Here are 9 films that contain aluminium. We calculated their minimum direct gap and ionisation energy with WC, using SIESTA. The structures weren't relaxed with the same method. That was done beforehand with PBEsol.

| crystal | crystal structure | film | minimum direct gap (eV) | ionisation energy (eV) |
|---|---|---|---|---|
| AlInO3(11-20) | R3m | 9.7 Å | 1.398 | 5.7 |
| Al3Ga2InAs6(010) | Cm | 18.3 Å | 1.143 | 5.0 |
| AlGa2Sb2As(010) | Imm2 | 8.5 Å | 0.860 | 4.6 |
| AlIn2As3(010) | Imm2 | 12.6 Å | 1.041 | 4.9 |
| AlHO2(010) | Pnma | 4.3 Å | 3.885 | 8.4 |
| Al2SbP(11-20) | P3m1 | 4.1 Å | 1.818 | 5.4 |
| Al2O3(100) | C2/m | 5.7 Å | 4.229 | 7.1 |
| AlGaSbAs(11-20) | P3m1 | 6.3 Å | 0.862 | 4.9 |
| Al5As3P2(100) | I-4m2 | 4.0 Å | 2.137 | 5.6 |

Put the minimum direct gap next to the ionisation energy. Mostly, when one goes up, so does the other. The trend isn't perfect. Compare Al2SbP(11-20) with AlInO3(11-20). Minimum direct gap: 1.818 eV and 1.398 eV. Ionisation energy: 5.4 eV and 5.7 eV. So Al2SbP(11-20) has the larger minimum direct gap, but its ionisation energy is lower. For the minimum direct gap, the two ends are Al2O3(100) at 4.229 eV and AlGa2Sb2As(010) at 0.860 eV.